The table below collects the calculated gap between filled and empty levels and maximum shift of a host atom of 9 tellurium vacancies, obtained with PBE in Quantum ESPRESSO.

```
crystal	crystal structure	defect	gap between filled and empty levels (eV)	max. shift of a host atom (Å)
ZnTe	wurtzite	Te vacancy, cell of 35 atoms	1.2	1.34
PdTe2	Pa-3	Te vacancy, cell of 23 atoms	0.0	0.21
Cs4CdHgTe2	R-3m	Te vacancy, −2% biaxial strain in the (0001) plane, cell of 31 atoms	0.2	0.18
MgPbTeSe	R3m	Te vacancy, cell of 27 atoms	0.5	0.40
Y2MgTe4	P-6m2	Te vacancy (4-fold site), cell of 27 atoms	0.7	0.55
PbTe	rock salt	Te vacancy, cell of 31 atoms	0.2	0.56
CdTe	wurtzite	Te vacancy, cell of 35 atoms	0.9	1.00
Zn6Te2Se3S	P3m1	Te vacancy (site 2 of 2), cell of 35 atoms	0.6	0.80
Zn4Te2SeS	Amm2	Te vacancy, cell of 31 atoms	1.1	1.55
```

At the top of the range in maximum shift of a host atom stands the Te vacancy in Zn4Te2SeS with 1.55 Å, while the Te vacancy in Cs4CdHgTe2, with 0.18 Å, sits at the bottom. In general, a larger gap between filled and empty levels goes together with a larger maximum shift of a host atom, though not in every case. Against this tendency, the Te vacancy in MgPbTeSe has a larger gap between filled and empty levels than the Te vacancy in PbTe (0.5 eV against 0.2 eV) but a smaller maximum shift of a host atom (0.40 Å against 0.56 Å). Among the 3 crystals that contain zinc, the mean maximum shift of a host atom is 1.23 Å, compared with 0.48 Å for the remaining ones.